**Change in volume per atom, substitution energy and density of states near the Fermi level of point defects in crystals that contain platinum from calculation**

We calculated the change in volume per atom, substitution energy and density of states near the Fermi level of 8 point defects in crystals that contain platinum using r2SCAN as implemented in VASP, and the results are collected in the following table.

```
crystal,crystal structure,defect,change in volume (%),substitution energy (eV),DOS within 0.4 eV of the Fermi level (states/eV per atom)
PtRu2,R32,"Pd-doped, cell of 24 atoms",0.50,0.54,1.154
LaPt3Si,P4mm,"Ge-doped, cell of 30 atoms",0.54,0.79,0.483
In2Pt8As,P4/mmm,"Pb-doped, cell of 44 atoms",0.55,1.29,0.415
In2Pt,antifluorite,"Mn-doped, cell of 24 atoms",0.79,2.18,0.391
Al2Pt,antifluorite,"Zn-doped, cell of 24 atoms",-0.01,0.88,0.374
Al4CoPtRu2,P4/mmm,"Fe-doped, cell of 32 atoms",0.06,0.60,0.306
BaPtSi3,I4mm,"La-doped, cell of 25 atoms",-1.53,-1.25,0.305
CaPtSi3,I4mm,"Sc-doped, cell of 25 atoms",-1.17,0.48,0.273
```

Among the crystals in the table, Pd-doped PtRu2 has the highest density of states near the Fermi level (1.154 states/eV per atom), whereas Sc-doped CaPtSi3 has the lowest (0.273 states/eV per atom). Across the table, the density of states near the Fermi level generally follows the change in volume per atom: where the change in volume per atom is larger, the density of states near the Fermi level is usually higher too. For Mn-doped In2Pt and Pd-doped PtRu2 the tendency does not hold. With 0.79 %, the change in volume per atom of Mn-doped In2Pt is larger than the 0.50 % of Pd-doped PtRu2, yet its density of states near the Fermi level, 0.391 states/eV per atom, is lower than 1.154 states/eV per atom. The defects are neutral. Their energies refer to the exchange of atoms with the pure elements.